Each row of the table belongs to one of 11 films with (010) faces that contain nitrogen and shows its surface energy and mean nearest-neighbour distance, as MACE 0.3.16 calculates them with MACE-MPA-0.

| crystal | crystal structure | film | surface energy (J/m²) | mean nearest-neighbour distance (Å) |
|---|---|---|---|---|
| GeSnN2(010) | Ima2 | 11.5 Å | 0.72 | 1.9457 |
| Ti3CN2(010) | Immm | 6.3 Å | 1.74 | 2.0796 |
| Y2ScGaN4(010) | Cm | 6.5 Å | 1.21 | 2.0339 |
| HfTiN(010) | Cmmm | 11.2 Å | 2.33 | 2.1183 |
| HfNbN2(010) | C2/m | 6.1 Å | 2.04 | 2.1330 |
| GeSn2N4(010) | P2_1/m | 5.0 Å | 1.38 | 1.9199 |
| Ti2NbCN2(010) | Imm2 | 8.6 Å | 1.49 | 2.0783 |
| TiSiN2O(010) | Cc | 8.7 Å | 1.25 | 1.6941 |
| Al2AsN(010) | Cm | 7.1 Å | 0.51 | 2.0146 |
| InAlN2(010) | Pmc2_1 | 17.3 Å | 1.45 | 1.9622 |
| Ta2NbCN2(010) | Amm2 | 13.7 Å | 2.52 | 2.0846 |

The mean nearest-neighbour distance ranges from 1.6941 Å for TiSiN2O(010) to 2.1330 Å for HfNbN2(010). As a rule, the surface energy is higher where the mean nearest-neighbour distance is larger. The tendency does not hold for Al2AsN(010) and GeSn2N4(010). Although Al2AsN(010) has a larger mean nearest-neighbour distance (2.0146 Å against 1.9199 Å), its surface energy is lower than that of GeSn2N4(010) (0.51 J/m² against 1.38 J/m²).